# Crystals that contain lanthanum and their calculated mean nearest-neighbour distance, formation energy and density

Listed below are the calculated mean nearest-neighbour distance, formation energy and density of 16 crystals that contain lanthanum. The calculations were done with PBEsol in VASP. The mean atomic mass in the table is not a result of the calculations. It follows directly from the chemical formula.

| crystal | mean nearest-neighbour distance (Å) | formation energy (eV/atom) | density (g/cm³) | mean atomic mass (u) |
|---|---|---|---|---|
| NaLiLa2Ti4O12 (P1) | 1.9790 | -3.17 | 5.04 | 34.56 |
| La3ScAl4O12 (Im-3m) | 2.0198 | -3.32 | 6.08 | 38.08 |
| LaSc2InO6 (R32) | 2.0874 | -3.04 | 5.75 | 43.96 |
| NaLaZr2O6 (Fm-3m) | 2.2222 | -3.15 | 5.29 | 44.03 |
| LaY3O6 (P3m1) | 2.2964 | -3.60 | 5.98 | 50.16 |
| LaSc2BiO6 (P4/mmm) | 2.1774 | -2.80 | 6.78 | 53.38 |
| CsRbLa2Si8 (C2) | 2.6638 | -0.18 | 4.24 | 60.07 |
| LaMnCoSi2 (I-4m2) | 2.4578 | -0.67 | 6.46 | 61.79 |
| La2NiHgO6 (R-3) | 2.0248 | -2.06 | 8.17 | 63.31 |
| La2ZrPbO6 (R32) | 2.1737 | -2.73 | 6.56 | 67.22 |
| La5LuO9 (R3) | 2.3345 | -3.51 | 7.29 | 67.57 |
| La2GaInNi8 (P-6m2) | 2.4997 | -0.33 | 8.55 | 77.66 |
| LaZn2Fe (P4/mmm) | 2.6813 | 0.05 | 7.65 | 81.38 |
| LaHfN2 (P4/mmm) | 2.4356 | -1.37 | 9.84 | 86.35 |
| La3YTe4O4 (C2) | 2.5070 | -2.41 | 6.73 | 90.00 |
| La2Cu2SnPb (P-6m2) | 2.8684 | -0.51 | 8.28 | 121.80 |

The density is highest for LaHfN2 (9.84 g/cm³) and lowest for CsRbLa2Si8 (4.24 g/cm³). Looking down the table, one sees that the density mostly follows the mean atomic mass: crystals with a higher mean atomic mass usually have a higher density. A comparison of CsRbLa2Si8 with La3ScAl4O12 runs against this tendency: CsRbLa2Si8 has a higher mean atomic mass (60.07 u against 38.08 u), and yet its density, 4.24 g/cm³, is lower than the 6.08 g/cm³ of La3ScAl4O12. Its heavier atoms would make CsRbLa2Si8 denser, but its volume per atom of 23.532 Å³, against 10.406 Å³ for La3ScAl4O12, more than offsets this. Density is mean atomic mass divided by volume per atom, which explains the result completely. The tendency is broken again by La3YTe4O4 and La2NiHgO6. For La3YTe4O4 we find a higher mean atomic mass than for La2NiHgO6, namely 90.00 u against 63.31 u, and yet a density of 6.73 g/cm³, which is lower than the 8.17 g/cm³ found for La2NiHgO6. The atoms of La3YTe4O4 are heavier on average, yet it is less dense than La2NiHgO6. They occupy more space (22.214 Å³ against 12.866 Å³ per atom), and density is mean atomic mass over volume per atom.